Calculated minimum direct gap and ionisation energy for films that contain oxygen

This table gives 16 films that contain oxygen with their minimum direct gap and ionisation energy, calculated in CP2K 2026.2 with PBEsol. All structures had been relaxed with PBE before these calculations.

```json
[
  {"crystal": "Rb2O(10-11)", "crystal structure": "R-3m", "film": "10.9 Å", "minimum direct gap (eV)": 0.5, "ionisation energy (eV)": 1.75},
  {"crystal": "AgIO4(110)", "crystal structure": "I-42m", "film": "11.1 Å", "minimum direct gap (eV)": 0.8, "ionisation energy (eV)": 6.85},
  {"crystal": "SiGeO4(010)", "crystal structure": "Cc", "film": "13.3 Å", "minimum direct gap (eV)": 1.2, "ionisation energy (eV)": 6.84},
  {"crystal": "Si2SeO3(0001)", "crystal structure": "–", "film": "7 Å, Se at the surface", "minimum direct gap (eV)": 2.2, "ionisation energy (eV)": 6.39},
  {"crystal": "TiO2(001)", "crystal structure": "C2/m", "film": "12.7 Å", "minimum direct gap (eV)": 2.8, "ionisation energy (eV)": 7.10},
  {"crystal": "Ba2HfO4(001)", "crystal structure": "I4/mmm", "film": "20.3 Å", "minimum direct gap (eV)": 3.1, "ionisation energy (eV)": 3.70},
  {"crystal": "ZrHfO4(001)", "crystal structure": "P2_1/c", "film": "8.1 Å", "minimum direct gap (eV)": 3.3, "ionisation energy (eV)": 6.47},
  {"crystal": "ScAlO3(001)", "crystal structure": "C2/m", "film": "17.3 Å", "minimum direct gap (eV)": 3.3, "ionisation energy (eV)": 6.48},
  {"crystal": "NaTaO3(100)", "crystal structure": "Cmcm", "film": "10.8 Å", "minimum direct gap (eV)": 3.5, "ionisation energy (eV)": 7.08},
  {"crystal": "MgWO4(010)", "crystal structure": "P2/c", "film": "11.5 Å", "minimum direct gap (eV)": 3.5, "ionisation energy (eV)": 7.17},
  {"crystal": "ZrO2(100)", "crystal structure": "Pca2_1", "film": "5.3 Å", "minimum direct gap (eV)": 3.7, "ionisation energy (eV)": 7.42},
  {"crystal": "HfO2(001)", "crystal structure": "Pbca", "film": "15.3 Å", "minimum direct gap (eV)": 3.7, "ionisation energy (eV)": 7.26},
  {"crystal": "YAlO3(11-20)", "crystal structure": "R-3c", "film": "8.0 Å", "minimum direct gap (eV)": 3.8, "ionisation energy (eV)": 6.47},
  {"crystal": "SrMoO4(001)", "crystal structure": "I4_1/a", "film": "6.1 Å", "minimum direct gap (eV)": 3.8, "ionisation energy (eV)": 7.10},
  {"crystal": "SiO2(100)", "crystal structure": "I4_1/amd", "film": "5.3 Å", "minimum direct gap (eV)": 4.2, "ionisation energy (eV)": 7.19},
  {"crystal": "MgSiO3(100)", "crystal structure": "C2/m", "film": "12.6 Å", "minimum direct gap (eV)": 4.5, "ionisation energy (eV)": 7.73}
]
```

The largest minimum direct gap belongs to MgSiO3(100) (4.5 eV), the smallest minimum direct gap to Rb2O(10-11) (0.5 eV). A larger minimum direct gap generally goes with a higher ionisation energy here, though not in every case. YAlO3(11-20) and TiO2(001) go against this: YAlO3(11-20) has the larger minimum direct gap (3.8 eV against 2.8 eV) but the lower ionisation energy (6.47 eV against 7.10 eV). Ba2HfO4(001) is another exception: its minimum direct gap is larger than that of AgIO4(110) (3.1 eV against 0.8 eV), yet its ionisation energy is lower (3.70 eV against 6.85 eV).